## Crystals that contain barium: maximum zone-centre phonon frequency without LO shift and volume per atom

I ran MACE-MPA-0 calculations in MACE for 7 crystals that contain barium. The table gives the resulting maximum zone-centre phonon frequency without LO shift and volume per atom for each of them.

| crystal | max. phonon at Γ, no LO shift (cm⁻¹) | volume per atom (Å³) |
|---|---|---|
| Ba3SrSn2O8 (Amm2) | 672.6 | 16.62 |
| BaSrAg4O4 (C2) | 492.9 | 19.27 |
| Ba2Zr2Te3Se3 (P-6m2) | 214.9 | 32.32 |
| BaCd2SbP (P3m1) | 198.4 | 29.72 |
| BaSrZr2S6 (P-6m2) | 357.2 | 25.88 |
| BaAlCdSi2 (P3m1) | 283.3 | 26.37 |
| Ba4HfNb2SnO12 (P4/mmm) | 677.2 | 14.65 |

In most cases, the crystals whose volume per atom is larger are those whose maximum zone-centre phonon frequency without LO shift is lower. Compare Ba2Zr2Te3Se3 with BaCd2SbP: with volume per atom values of 32.32 Å³ and 29.72 Å³, the volume per atom of Ba2Zr2Te3Se3 is larger. Its maximum zone-centre phonon frequency without LO shift, however, is higher, at 214.9 cm⁻¹ against 198.4 cm⁻¹. Averaged over the 3 crystals that contain oxygen, the volume per atom is 16.85 Å³, against 28.57 Å³ for the rest.